### Calculated change in volume per atom and distance to the site's neighbours for point defects in crystals that contain chlorine

Here are 19 point defects in crystals that contain chlorine, and for each one we've got the change in volume per atom and distance to the site's neighbours, computed with PBE using VASP 6.6.1.

| crystal | crystal structure | defect | change in volume (%) | mean distance to neighbours (Å) |
|---|---|---|---|---|
| Li3BrCl2 | P3m1 | 25% Se | -0.8 | 2.6415 |
| CuAg3Cl4 | P-43m | Co-doped, cell of 32 atoms | 0.5 | 2.3164 |
| MgCdPCl | I2_12_12_1 | Se-doped, cell of 32 atoms | 1.6 | 2.6453 |
| Ca2NCl | P-3m1 | S-doped, cell of 36 atoms | 2.8 | 2.6928 |
| Cu3TeS3Cl | R3m | Se-doped, +0.8% biaxial strain in the (0001) plane, cell of 32 atoms | -0.2 | 2.3857 |
| AlCuNCl | P3m1 | 11.1% Zn | 1.9 | 2.0093 |
| Li4AgCl5 | I4/mmm | 20% Se | 5.7 | 2.7988 |
| CaHCl | P6_3/mmc | S-doped, cell of 24 atoms | -0.8 | 2.9636 |
| Na6MnCl8 | Fm-3m | 8.33% Mg | -2.0 | 2.5786 |
| K4NaCl5 | R-3m | Te-doped, cell of 30 atoms | 3.2 | 3.4175 |
| RbCl | R-3m | 25% Ba, +1% biaxial strain in the (111) plane | -0.5 | 3.4713 |
| CaH2CClO3 | C2/m | Se-doped, cell of 32 atoms | 1.4 | 2.2633 |
| GaCuPCl | I2_12_12_1 | 12.5% Si | 4.6 | 2.1814 |
| AgCl | rock salt | 6.25% Hg | 1.6 | 2.9935 |
| TiHClO | Pmm2 | 25% S | -1.0 | 2.3074 |
| NaAgBrCl | R3m | 25% Pb | 11.4 | 3.0534 |
| KAuCl4 | P2_1/c | Pt-doped, cell of 24 atoms | -0.3 | 2.2836 |
| K2WCl6 | Fm-3m | Tl-doped, cell of 36 atoms | 0.3 | 3.5429 |
| Na2HCl | C2/m | O-doped, +0.5% biaxial strain in the (10-10) plane, cell of 36 atoms | -1.6 | 2.5179 |

Tl-doped K2WCl6 has the largest distance to the site's neighbours here, 3.5429 Å. At the other end is AlCuNCl with 11.1% Zn, with 2.0093 Å. If you try to line up distance to the site's neighbours against change in volume per atom here, no pattern really shows up.